Table of effective hole mass, volume per atom and minimum direct gap for crystals of space group I-42m that contain sulfur

The table below holds the effective hole mass, volume per atom and minimum direct gap for 8 crystals of space group I-42m that contain sulfur. All values are computed with r2SCAN in VASP.

```
crystal    hole mass (mₑ)  volume per atom (Å³)  minimum direct gap (eV)
MgAg2SnS4             0.5                  23.8                    0.967
GaCd2CuS4             0.7                  21.9                    0.984
GaCd2AuS4             0.4                  23.2                    0.770
Na2SrPbS4             1.3                  26.0                    2.060
GaAg2BiS4             0.6                  24.6                    1.204
GaCd2AgS4             0.5                  23.5                    1.427
NaAlHg2S4             0.7                  24.3                    1.459
Na2SrSnS4             1.3                  25.4                    3.157
```

The volume per atom ranges from 21.9 Å³ for GaCd2CuS4 up to 26.0 Å³ for Na2SrPbS4. On the whole, a larger volume per atom goes with a larger minimum direct gap in this table. Against this tendency, the minimum direct gap of MgAg2SnS4 (0.967 eV) is smaller than that of GaCd2CuS4 (0.984 eV), although MgAg2SnS4 has a larger volume per atom (23.8 Å³ against 21.9 Å³). Averaged over the 3 crystals that contain cadmium, the volume per atom is 22.9 Å³. For the rest it is 24.8 Å³. Along GaCd2CuS4 21.9 Å³, GaCd2AgS4 23.5 Å³, GaCd2AuS4 23.2 Å³, where one element moves down its group, the volume per atom does not change in one direction. Calculations of this kind do not show whether all of these crystals can be made, and some of them exist only on paper.